For 17 crystals that contain strontium, the minimum direct gaps were calculated with HSE06, using VASP 6.6.1. The results are gathered in the table below. The crystal structures were relaxed beforehand with r2SCAN, a different method from the one used for these values. The column with the mean atomic mass is not calculated. Its values follow from the formula of each crystal.

```
crystal             structure  minimum direct gap (eV)  mean atomic mass (u)
Sr3ZnO4                  Cmmm                    3.462                  49.0
SrHfO3                    R-3                    6.280                  62.8
SrHfO3       cubic perovskite                    5.683                  62.8
SrS                 rock salt                    3.998                  59.8
SrPtTeO6                 P312                    4.119                  56.3
Sr2HfPbO6                I4/m                    4.005                  65.7
Sr2SeS                   R-3m                    3.781                  71.6
Sr2CdSe2F2              P-4m2                    2.947                  69.1
SrAl2PbO6               I-42m                    1.072                  44.5
Sr2HfSnO6                I4/m                    5.915                  56.8
Sr2Li2SeSF2              P4mm                    4.317                  42.3
SrWO4                  I4_1/a                    6.068                  55.9
Sr3Zr2HfO9             P4/mmm                    5.340                  51.2
Sr2Si            antifluorite                    0.778                  67.8
SrO                  P6_3/mmc                    4.009                  51.8
SrCaZr2O6              P4/mmm                    4.960                  40.6
SrHfO3               P6_3/mmc                    5.264                  62.8
```

Knowing the minimum direct gap of a crystal here tells us little about its mean atomic mass.